### Calculated maximum zone-centre phonon frequencies without LO shift of crystals that contain molybdenum

The maximum zone-centre phonon frequencies without LO shift listed here for 14 crystals that contain molybdenum are calculated values (SevenNet-l3i5, SevenNet 0.13.0). Unlike the other columns, the mean atomic mass is fixed by the formula alone.

```
crystal	max. phonon at Γ, no LO shift (cm⁻¹)	mean atomic mass (u)
WMo (CsCl type)	108.79	139.9
Hf3Mo3Sn2 (R32)	211.67	132.6
TiCo4Mo (F-43m)	392.79	63.3
MoSiGe (P4/mmm)	412.28	65.6
NbMoCN (P4/mmm)	520.56	53.7
WMoN2 (Pmm2)	524.05	77.0
Ti2TaMoCN3 (P3m1)	616.93	53.3
Zr3AlMo2N6 (P3m1)	628.46	48.0
RuMo3CN3 (P3m1)	700.00	55.4
Hf2TiMoO8 (P2/m)	743.86	52.4
Mo3SiC4 (P-43m)	804.47	45.5
TiMo2B6 (R-3m)	822.25	33.8
MoTeO6 (P4mm)	833.62	39.9
MoSnH2O6 (R-3)	1267.88	31.3
```

No crystal in the table exceeds MoSnH2O6 in maximum zone-centre phonon frequency without LO shift (1267.88 cm⁻¹), and none falls below WMo (108.79 cm⁻¹). Crystals with a higher maximum zone-centre phonon frequency without LO shift tend to have a lower mean atomic mass. Not every pair fits. Although the maximum zone-centre phonon frequency without LO shift of WMoN2 is higher than that of TiCo4Mo (524.05 cm⁻¹, 392.79 cm⁻¹), its mean atomic mass, 77.0 u, is higher than the 63.3 u of TiCo4Mo. Likewise, RuMo3CN3 has a higher maximum zone-centre phonon frequency without LO shift than Ti2TaMoCN3 (700.00 cm⁻¹ vs. 616.93 cm⁻¹), while its mean atomic mass is higher (55.4 u vs. 53.3 u).